The mean nearest-neighbour distance, ionisation energy and electron affinity of 12 films with (0001) faces were calculated with PBEsol in VASP 6.6.1 and are listed below.

| crystal | crystal structure | film | mean nearest-neighbour distance (Å) | ionisation energy (eV) | electron affinity (eV) |
|---|---|---|---|---|---|
| Y2O3(0001) | R-3c | 14.9 Å | 2.1791 | 3.484 | 1.093 |
| SnO2(0001) | P3_121 | 6.3 Å | 1.9795 | 7.851 | 6.439 |
| Te(0001) | P3_221 | 11.9 Å | 3.0493 | 5.244 | 5.048 |
| Al5GaO9(0001) | – | 13 Å, Ga at the surface | 1.8328 | 6.339 | 2.336 |
| Si15Sb2N18(0001) | – | 7 Å, Sb at the surface | 1.7944 | 5.251 | 3.744 |
| Bi2O3(0001) | R-3c | 6.9 Å | 2.1698 | 4.050 | 1.946 |
| Si3N4(0001) | P6_3/m | 7.3 Å | 1.6813 | 5.818 | 3.917 |
| ZnSnO3(0001) | R-3 | 4.7 Å | 1.9292 | 6.765 | 4.232 |
| Sc2O3(0001) | P-3m1 | 16.6 Å | 2.1026 | 6.933 | 3.266 |
| Al2S3(0001) | R-3c | 5.4 Å | 2.2358 | 5.949 | 3.956 |
| InCu3O2(0001) | R-3m | 6.5 Å | 1.9146 | 4.795 | 3.903 |
| Gd2O3(0001) | P-3m1 | 11.7 Å | 2.2999 | 5.853 | 2.862 |

Sorting by ionisation energy gives no clear order in the mean nearest-neighbour distance.